**Density, density of states near the Fermi level, mean nearest-neighbour distance and formation energy of crystals of space group P4/mmm**

I ran optB86b-vdW calculations in VASP for 11 crystals of space group P4/mmm. The table gives the resulting density, density of states near the Fermi level, mean nearest-neighbour distance and formation energy for each of them.

```
crystal	density (g/cm³)	DOS within 0.2 eV of the Fermi level (states/eV per atom)	mean nearest-neighbour distance (Å)	formation energy (eV/atom)
Ta5Mo3	14.66	0.9	2.7665	-0.160
Ta2Al5Rh	7.92	0.6	2.7300	-0.251
CoRuMo2	10.71	0.9	2.6391	0.048
Al7In	3.55	0.4	2.8702	0.076
Ta2CoRu	14.52	1.2	2.6665	-0.197
Al5RhMo2	5.98	0.8	2.7022	-0.226
V5Mo3	8.08	1.0	2.6228	-0.102
W5Mo3	15.94	0.5	2.7322	-0.004
MnFeCo6	9.16	1.6	2.4476	0.054
Nb5Mo3	9.20	0.8	2.7765	-0.099
HfNbGe2	9.12	0.6	2.6660	-0.352
```

The mean nearest-neighbour distance ranges from 2.4476 Å for MnFeCo6 up to 2.8702 Å for Al7In. Crystals with a larger mean nearest-neighbour distance mostly have a lower density of states near the Fermi level. Among the exceptions I count Ta5Mo3 and HfNbGe2. Here the crystal with the larger mean nearest-neighbour distance, Ta5Mo3 (2.7665 Å against 2.6660 Å), has the higher density of states near the Fermi level (0.9 states/eV per atom against 0.6 states/eV per atom). Another pair that breaks the pattern is Ta2CoRu and CoRuMo2. Of the two, Ta2CoRu has the larger mean nearest-neighbour distance (2.6665 Å against 2.6391 Å), but its density of states near the Fermi level of 1.2 states/eV per atom is higher than the 0.9 states/eV per atom found for CoRuMo2. I expected a steady trend along V5Mo3 2.6228 Å, Nb5Mo3 2.7765 Å, Ta5Mo3 2.7665 Å, a series in which just one element moves down a group, but the mean nearest-neighbour distance changes direction. The mean nearest-neighbour distance of Ta2CoRu (2.6665 Å) is close to that of HfNbGe2 (2.6660 Å). Their densities of states near the Fermi level, 1.2 states/eV per atom and 0.6 states/eV per atom, differ clearly.